Table of elastic constant C11 and Young's modulus: crystals of space group I4/mmm

This table holds the elastic constant C11 and Young's modulus of 8 crystals of space group I4/mmm, calculated with PET-OMat-S in UPET.

```
crystal   C11 (GPa)  Young's modulus (GPa)
Cd6SnSe7         90                     71
K6SeS2           27                     21
Li6SeS2          77                     70
Be12Ni          268                    185
V2W             300                    116
Na6SeS2          43                     36
TiH2            208                     27
Ca4P2O          134                    107
```

Sorting by Young's modulus roughly sorts by elastic constant C11 too, since higher Young's moduli tend to come with higher elastic constants C11. An exception is Cd6SnSe7: its Young's modulus is higher than that of TiH2 (71 GPa against 27 GPa), yet its elastic constant C11 is lower (90 GPa against 208 GPa).